Results for crystals that contain magnesium: formation energy and band gap

Using PBEsol in GPAW, we computed the formation energy and band gap of 10 crystals that contain magnesium. The table summarizes these results. We list the mean atomic mass for reference. It derives from the formula, not from the calculations.

| crystal | formation energy (eV/atom) | mean atomic mass (u) | band gap (eV) |
|---|---|---|---|
| MgZnSiO4 (Imma) | -2.390 | 25.97 | 3.116 |
| Mg2Zn3CdO6 (Cm) | -1.764 | 37.76 | 1.056 |
| Mg4Te3Se (P-6m2) | -0.918 | 69.87 | 1.018 |
| Mg2ZnHgSe4 (Cm) | -0.812 | 78.81 | 0.974 |
| MgZnPI (Pc) | -0.499 | 61.89 | 0.845 |
| Mg2CdSnO4 (P4/mmm) | -1.654 | 42.97 | 0.000 |
| Mg4Ag4BiSb3 (P-43m) | -0.231 | 91.91 | 0.000 |
| MgScGa (half-Heusler) | -0.279 | 46.33 | 0.000 |
| MgCdAsCl (P3m1) | -0.537 | 61.77 | 0.000 |
| CaMg2BiN (P4/mmm) | -0.739 | 62.34 | 0.000 |

Among these crystals, the formation energy is highest for Mg4Ag4BiSb3 (-0.231 eV/atom). It is lowest for MgZnSiO4 (-2.390 eV/atom). Crystals with a higher formation energy tend to have a smaller band gap. The trend is not strict. MgZnPI and Mg2CdSnO4 form an exception. MgZnPI leads in formation energy, with -0.499 eV/atom against -1.654 eV/atom. Its band gap is larger nonetheless, with 0.845 eV against 0.000 eV. Averaged over the 3 crystals that contain oxygen, the formation energy is -1.936 eV/atom. The other crystals give a mean of -0.574 eV/atom.